**Table of effective electron mass and band gap for crystals of space group P-1**

Below are the effective electron mass and band gap of 14 crystals of space group P-1, all calculated with r2SCAN+D3(BJ) using VASP.

| crystal | electron mass (mₑ) | band gap (eV) |
|---|---|---|
| PH2C8OF3 | 3.3 | 1.55 |
| TeH5C9ClO | 3.0 | 1.00 |
| As2H2C9S2Cl2 | 2.9 | 0.94 |
| H2C7S6 | 2.4 | 1.21 |
| H2Se6C7 | 2.2 | 0.96 |
| C4S3Cl4 | 2.2 | 2.01 |
| PBr2 | 1.1 | 2.24 |
| AsP2H5O10 | 0.9 | 5.05 |
| CuPbH12N2O6 | 0.7 | 1.45 |
| TeH2C6S2I2 | 0.6 | 0.65 |
| P3H5O10 | 0.5 | 6.49 |
| Ga2Ge4O11 | 0.4 | 2.55 |
| Cd3Br4Cl2 | 0.3 | 3.49 |
| Sb6Te3Se4S2 | 0.1 | 0.75 |

The effective electron mass does not follow the band gap in any clear way here.